For 10 sheets that contain selenium, the density of states near the Fermi level and work function given here were obtained from r2SCAN+rVV10 calculations carried out with VASP. Before these calculations, all structures were relaxed with PBE+D3(BJ).

| crystal | form | DOS within 0.2 eV of the Fermi level (states/eV per atom) | work function (eV) |
|---|---|---|---|
| ZrSnSe2S2 | 2 layers | 0.100 | 6.1 |
| TiSnSe2S2 | 2 layers | 0.175 | 6.1 |
| TiSnSe4 | 2 layers | 0.203 | 5.9 |
| TiSe2 | 2 layers | 0.226 | 5.5 |
| MoTeSe | 2 layers | 0.251 | 4.7 |
| Zr3TaSe8 | single layer | 0.297 | 5.1 |
| CuSe | single layer | 0.370 | 5.1 |
| ReMoSe4 | 2 layers | 0.409 | 4.4 |
| ReSeS | 4 layers | 0.616 | 4.4 |
| TaSe2 | 3 layers | 0.769 | 5.6 |

There is a general tendency for the density of states near the Fermi level to be lower in crystals whose work function is larger. TaSe2 and MoTeSe go against this: TaSe2 has the larger work function of the two (5.6 eV against 4.7 eV), yet its density of states near the Fermi level is higher (0.769 states/eV per atom against 0.251 states/eV per atom). Among the 3 crystals that contain tin, the work function averages 6.0 eV, whereas the others give a mean of 5.0 eV.